### Table of c-axis Drude plasma energy and volume per atom: crystals of two elements

This table holds the c-axis Drude plasma energy and volume per atom of 9 crystals of two elements, calculated with WC in SIESTA.

| crystal | structure | c-axis Drude plasma energy (eV) | volume per atom (Å³) |
|---|---|---|---|
| SrSi2 | CdI2 type | 2.70 | 23.093 |
| CuPt | WC type | 5.20 | 13.550 |
| Na2Li | P-3m1 | 5.75 | 31.680 |
| LiPt | WC type | 3.33 | 13.577 |
| PdTe2 | CdI2 type | 5.48 | 24.500 |
| CaSi2 | CdI2 type | 2.62 | 21.064 |
| AlAg | P4/mmm | 8.49 | 16.330 |
| LiAg | I4_1/amd | 7.91 | 15.648 |
| AuPd | P4/mmm | 6.03 | 15.931 |

The volume per atom and the c-axis Drude plasma energy do not appear to be related in any clear way here. I get the highest c-axis Drude plasma energy for AlAg, at 8.49 eV, and the lowest c-axis Drude plasma energy for CaSi2, at 2.62 eV.